# Computed density and mean nearest-neighbour distance in crystals that contain antimony

For 14 crystals that contain antimony, the density and mean nearest-neighbour distance were calculated with PET-OMAD-S, using UPET 0.3.1. The values are collected below. The mean atomic mass is read off the formula, so it does not depend on the calculations.

| crystal | density (g/cm³) | mean nearest-neighbour distance (Å) | mean atomic mass (u) |
|---|---|---|---|
| Tl2BiSb (P4/mmm) | 10.6 | 3.28 | 184.88 |
| TaNbSb2O10 (Pm) | 5.8 | 1.92 | 48.38 |
| GaInSbP (R3m) | 5.2 | 2.55 | 84.32 |
| AlGa2SbP4 (Amm2) | 4.1 | 2.38 | 51.51 |
| KAgSb2S4 (C2) | 4.1 | 2.53 | 64.84 |
| NaSb2 (cubic Laves) | 5.1 | 3.32 | 88.84 |
| AlGa4Sb5 (R3m) | 5.3 | 2.65 | 91.47 |
| K3SbS4 (I-43m) | 2.7 | 2.65 | 45.91 |
| Ta5NbSb2 (P-4m2) | 14.3 | 2.69 | 155.15 |
| GeSb2Te2Se2 (R-3m) | 6.6 | 2.88 | 104.18 |
| TaSbO5 (Amm2) | 6.6 | 1.93 | 54.67 |
| AlIn4Sb4As (P4mm) | 6.6 | 2.89 | 104.82 |
| InSbO2 (R-3m) | 6.7 | 2.46 | 67.14 |
| Zn2Hg2Sb2BrCl (P3m1) | 6.2 | 2.59 | 111.35 |

The mean nearest-neighbour distance ranges from 1.92 Å for TaNbSb2O10 up to 3.32 Å for NaSb2. The mean atomic mass and the mean nearest-neighbour distance tend to go together. A higher mean atomic mass usually comes with a larger mean nearest-neighbour distance. Compare InSbO2 and K3SbS4: the mean atomic mass is 67.14 u for InSbO2 and 45.91 u for K3SbS4, while the mean nearest-neighbour distance is 2.46 Å and 2.65 Å. So here the higher mean atomic mass goes with the smaller mean nearest-neighbour distance.